Below are the calculated elastic constants C12 of 8 crystals that contain nitrogen. The calculations used SevenNet-l3i5+D3(BJ) as implemented in SevenNet. The mean atomic mass is not a result of the calculations, but follows directly from the chemical formula.

| crystal | mean atomic mass (u) | C12 (GPa) |
|---|---|---|
| ScAlB2N4 (P-42m) | 18.70 | 184.3 |
| HfSi5N8 (R-3m) | 30.78 | 179.2 |
| YAlN2 (P-6m2) | 35.98 | 163.3 |
| HfGe5N8 (R-3m) | 46.69 | 145.9 |
| Ge5SnN8 (I-4) | 42.42 | 144.7 |
| GaAlN2 (P3m1) | 31.18 | 138.2 |
| Sn3N4 (Fd-3m) | 58.88 | 127.8 |
| Sr2NF (R-3m) | 52.06 | 31.8 |

As a rule, though not without exceptions, the mean atomic mass is lower for crystals whose elastic constant C12 is higher. The tendency does not hold for HfGe5N8 and GaAlN2. Although the elastic constant C12 of HfGe5N8 is higher (145.9 GPa compared with 138.2 GPa), its mean atomic mass of 46.69 u is higher than the 31.18 u of GaAlN2. The elastic constant C12 ranges from 31.8 GPa for Sr2NF to 184.3 GPa for ScAlB2N4.